For this table we calculated the densities of 9 crystals that contain aluminium, using B1WC as implemented in VASP. Unlike the other columns, the mean atomic mass is worked out from the formula alone.

```
crystal     structure  density (g/cm³)  mean atomic mass (u)
AlCuS2         Pmn2_1            3.533                  38.7
NaAl2AgSe4        I-4            4.173                  62.6
AlGaO3            R3c            5.384                  28.9
Ba2TaAlO6       Fm-3m            7.772                  57.9
AlCuTe2        Pmn2_1            5.341                  86.4
AlAgSe2         I-42d            5.081                  73.2
ScAlGa2O6          R3            5.241                  30.7
AlAgO2           R-3m            6.416                  41.7
NaAlSe2         I-42d            3.373                  52.0
```

If you compare density with mean atomic mass row by row, no consistent trend shows up. Grouping the rows helps here: the crystals that contain oxygen, 4 in all, have a mean density of 6.203 g/cm³, and the others have a mean of 4.300 g/cm³. At the upper end of the density range is Ba2TaAlO6, with 7.772 g/cm³. At the lower end is NaAlSe2, with 3.373 g/cm³. Similar density does not guarantee similar mean atomic mass: AlCuTe2 has 5.341 g/cm³ and 86.4 u, while ScAlGa2O6 has 5.241 g/cm³ and 30.7 u.